A table of lattice parameter a, elastic constant C11 and minimum optical phonon frequency for crystals of space group F-43m that contain oxygen

We look at 9 crystals of space group F-43m that contain oxygen in this table. The columns hold the lattice parameter a, elastic constant C11 and minimum optical phonon frequency. Every value was calculated with MACE using MACE-MPA-0.

\begin{tabular}{lrrr}
\hline
crystal & a (Å) & C11 (GPa) & min. optical phonon at Γ (cm⁻¹) \\
\hline
MgCr4O8 & 8.3600 & 153 & 117.18 \\
Li5SbO & 7.8312 & 55 & -50.71 \\
ZnGa4CdO8 & 8.5991 & 204 & 119.58 \\
LiGaIr4O8 & 8.5854 & 126 & 83.99 \\
CoCuIr4O8 & 8.6924 & 148 & 64.19 \\
InCuIr4O8 & 8.8507 & 154 & 85.04 \\
CaMgAl4O8 & 8.3520 & 213 & 221.21 \\
Ga4CdSnO8 & 8.8430 & 155 & 108.91 \\
ZnCdNi4O8 & 8.4602 & 146 & -135.13 \\
\hline
\end{tabular}

- For CaMgAl4O8 the minimum optical phonon frequency is 221.21 cm⁻¹. No crystal in the table goes above that. For ZnCdNi4O8 it is −135.13 cm⁻¹, and none goes below.
- A rough rule holds in this set. A higher elastic constant C11 tends to come with a higher minimum optical phonon frequency. Treat it as a tendency only.
- Here is a case that breaks the rule. CoCuIr4O8 has an elastic constant C11 of 148 GPa, LiGaIr4O8 one of 126 GPa. So the elastic constant C11 is higher for CoCuIr4O8. Its minimum optical phonon frequency is 64.19 cm⁻¹, though, and that is lower than 83.99 cm⁻¹ for LiGaIr4O8.
- Look at one pair: CoCuIr4O8 and ZnCdNi4O8. The elastic constant C11 hardly differs (148 GPa, 146 GPa). The minimum optical phonon frequency differs a good deal (64.19 cm⁻¹, −135.13 cm⁻¹).

Read the minus signs in this table with care. Each negative phonon frequency marks an imaginary frequency. So the structure, in this form, is not stable.